Crystals of two elements: calculated density of states near the Fermi level, degree of spin polarisation near the Fermi level and maximum atomic spin moment

For 10 crystals of two elements, the density of states near the Fermi level, degree of spin polarisation near the Fermi level and maximum atomic spin moment were calculated with PBE using CP2K 2026.2, and the results are collected in the following table. Before these calculations, the structures were relaxed with a different method, LDA. Of the quantities in the table, the mean atomic mass is the one that follows from the formula rather than from a calculation.

```
crystal   structure  DOS within 0.2 eV of the Fermi level (states/eV per atom)  degree of spin polarisation (%)  max. spin moment of an atom (μB)  mean atomic mass (u)
FeO       rock salt                                                       0.56                               99                              3.74                    36
Ni2Pt        I4/mmm                                                       1.40                               67                              0.68                   104
Co2Pd     CdI2 type                                                       0.78                               59                              1.76                    75
MnFe3        P4/mmm                                                       0.90                               41                              2.31                    56
MnW3           R-3m                                                       0.77                               40                              1.87                   152
Fe7Co         Im-3m                                                       0.80                               31                              2.36                    56
MnPt3    Cu3Au type                                                       0.74                               27                              4.03                   160
CrSb      NiAs type                                                       0.52                               26                              3.16                    87
Fe7Pt         Im-3m                                                       0.59                               14                              2.65                    73
Fe7Ni          C2/m                                                       0.96                                9                              2.27                    56
```

Of the crystals listed, MnPt3 has the largest maximum atomic spin moment (4.03 μB), while the smallest maximum atomic spin moment belongs to Ni2Pt (0.68 μB). The density of states near the Fermi level and the maximum atomic spin moment broadly move in opposite directions. Where the density of states near the Fermi level is higher, the maximum atomic spin moment is usually smaller. A counterexample is provided by MnFe3, whose density of states near the Fermi level of 0.90 states/eV per atom is higher than the 0.78 states/eV per atom of Co2Pd, while its maximum atomic spin moment of 2.31 μB is larger than that of Co2Pd, which is 1.76 μB.